## Results for crystals of space group C2/c that contain carbon: mean nearest-neighbour distance and band gap

For 8 crystals of space group C2/c that contain carbon, the mean nearest-neighbour distance and band gap were computed at the r2SCAN level in VASP 6.6.1 and are listed here.

| crystal | mean nearest-neighbour distance (Å) | band gap (eV) |
|---|---|---|
| Hf4CN3 | 2.2527 | 0.000 |
| Ti3CN2 | 2.1175 | 0.000 |
| Ta3WC4 | 2.1960 | 0.000 |
| K2CO3 | 1.7737 | 4.637 |
| Ta2VC3 | 2.1362 | 0.000 |
| CaC2 | 1.6916 | 2.317 |
| CO2 | 1.3722 | 7.693 |
| SrC2S2N2 | 1.5194 | 4.230 |

As a tendency, a larger mean nearest-neighbour distance went with a smaller band gap in this table. The trend did not hold for K2CO3 and CaC2: K2CO3 had the larger mean nearest-neighbour distance (1.7737 Å, against 1.6916 Å for CaC2), but its band gap, 4.637 eV, was larger than that of CaC2, 2.317 eV.